Calculated density and volume per atom of crystals that contain tungsten

Below are the density and volume per atom of 6 crystals that contain tungsten. These were computed, not measured. We used SG4 as run in VASP. No calculation was needed for the mean atomic mass. The formula fixed it.

| crystal | structure | density (g/cm³) | volume per atom (Å³) | mean atomic mass (u) |
|---|---|---|---|---|
| VWB4 | Pmma | 9.36 | 8.22 | 46.3 |
| TaNbW2 | Pmmm | 16.12 | 16.52 | 160.4 |
| WMo3 | Fm-3m | 12.66 | 15.46 | 117.9 |
| WMo | CsCl type | 14.93 | 15.56 | 139.9 |
| Nb2W | I4/mmm | 12.17 | 16.81 | 123.2 |
| W3Mo | Fm-3m | 17.17 | 15.66 | 161.9 |

The highest density belonged to W3Mo. It came to 17.17 g/cm³. The lowest belonged to VWB4, at 9.36 g/cm³. We saw a tendency in the table. Where the mean atomic mass was higher, the density was mostly higher too.

Compare Nb2W with WMo3. The mean atomic mass of Nb2W was 123.2 u, that of WMo3 was 117.9 u. The density came to 12.17 g/cm³ and 12.66 g/cm³. So the density of Nb2W was lower, against the tendency. Nb2W had heavier atoms than WMo3 but a lower density. The reason was space. The volume per atom was 16.81 Å³ for Nb2W and 15.46 Å³ for WMo3. Dividing mass by this volume put Nb2W behind.